## Films that contain lanthanum and their calculated surface energy and mean nearest-neighbour distance

Calculations with PET-MAD-S 1.6, carried out in UPET, provide the surface energy and mean nearest-neighbour distance of the 15 films that contain lanthanum listed in the table below.

| crystal | crystal structure | film | surface energy (J/m²) | mean nearest-neighbour distance (Å) |
|---|---|---|---|---|
| LaPd2Ge2(100) | I4/mmm | 6.6 Å | 1.26 | 2.6097 |
| LaGaO3(100) | Pnma | 8.3 Å | 1.34 | 2.0267 |
| LaZn(110) | CsCl type | 8.0 Å | 0.84 | 3.1817 |
| LaSbTe(100) | P4/nmm | 8.7 Å | 0.73 | 3.0757 |
| LaAl4(100) | I4/mmm | 8.7 Å | 1.03 | 2.7550 |
| LaNi2Ge2(100) | I4/mmm | 4.2 Å | 1.29 | 2.3981 |
| LaInPt(10-10) | P-62m | 6.7 Å | 1.18 | 2.8689 |
| LaPd2Sb2(100) | P4/nmm | 7.1 Å | 0.82 | 2.7613 |
| LaBi3(111) | Cu3Au type | 8.7 Å | 0.37 | 3.3163 |
| LaYSi(100) | I4/mmm | 6.7 Å | 1.06 | 3.0415 |
| LaNi2Si(11-20) | R-3m | 4.0 Å | 1.56 | 2.4209 |
| La2BiTe(101) | I4_1/amd | 11.6 Å | 0.80 | 3.1671 |
| LaScGe(100) | I4/mmm | 8.6 Å | 1.18 | 2.9010 |
| LaB6(110) | Pm-3m | 5.9 Å | 2.80 | 1.8633 |
| LaB12(001) | Fm-3m | 3.8 Å | 2.98 | 1.7323 |

Crystals with a higher surface energy tend to have a smaller mean nearest-neighbour distance, although the relation is not strict. Compared with LaPd2Sb2(100), LaYSi(100) has the higher surface energy (1.06 J/m² against 0.82 J/m²) and nevertheless the larger mean nearest-neighbour distance (3.0415 Å against 2.7613 Å), contrary to the tendency. A further exception is found for LaScGe(100) and LaAl4(100). Although LaScGe(100) has the higher surface energy (1.18 J/m² against 1.03 J/m²), its mean nearest-neighbour distance of 2.9010 Å is larger than that of LaAl4(100), which is 2.7550 Å. The mean nearest-neighbour distance ranges from 1.7323 Å for LaB12(001) to 3.3163 Å for LaBi3(111).